Computed values of density and band gap for crystals that contain oxygen

Listed here are 11 crystals that contain oxygen together with their density and band gap, each value having been calculated at the PBE level in VASP 6.6.1.

```json
[
  {"crystal": "Ti3GeAs4O2", "structure": "P1", "density (g/cm³)": 3.88, "band gap (eV)": 0.00},
  {"crystal": "Na2Ca6BiSbO12", "structure": "R-3", "density (g/cm³)": 4.39, "band gap (eV)": 2.03},
  {"crystal": "Mg2Zn2Cd2SO5", "structure": "Cm", "density (g/cm³)": 4.73, "band gap (eV)": 0.20},
  {"crystal": "HfTi2Ge3O9", "structure": "P4mm", "density (g/cm³)": 5.25, "band gap (eV)": 1.49},
  {"crystal": "Zn3CuO4", "structure": "Pm", "density (g/cm³)": 5.47, "band gap (eV)": 0.00},
  {"crystal": "Zr10Al6O", "structure": "P-31m", "density (g/cm³)": 5.49, "band gap (eV)": 0.00},
  {"crystal": "CaCuSnO4", "structure": "I4mm", "density (g/cm³)": 5.61, "band gap (eV)": 0.00},
  {"crystal": "Hf2TiGeO8", "structure": "P2", "density (g/cm³)": 6.58, "band gap (eV)": 3.03},
  {"crystal": "LuGaAg2O4", "structure": "C2/m", "density (g/cm³)": 7.69, "band gap (eV)": 1.04},
  {"crystal": "TiIrO4", "structure": "Pmmm", "density (g/cm³)": 7.75, "band gap (eV)": 0.00},
  {"crystal": "Hf2N2O", "structure": "Cc", "density (g/cm³)": 10.51, "band gap (eV)": 2.42}
]
```

Knowing the band gap of a crystal in the table gives little indication of its density. The 3 crystals that contain hafnium have a mean density of 7.45 g/cm³, compared with 5.63 g/cm³ for the others. Measured band gaps are usually larger than those obtained with PBE.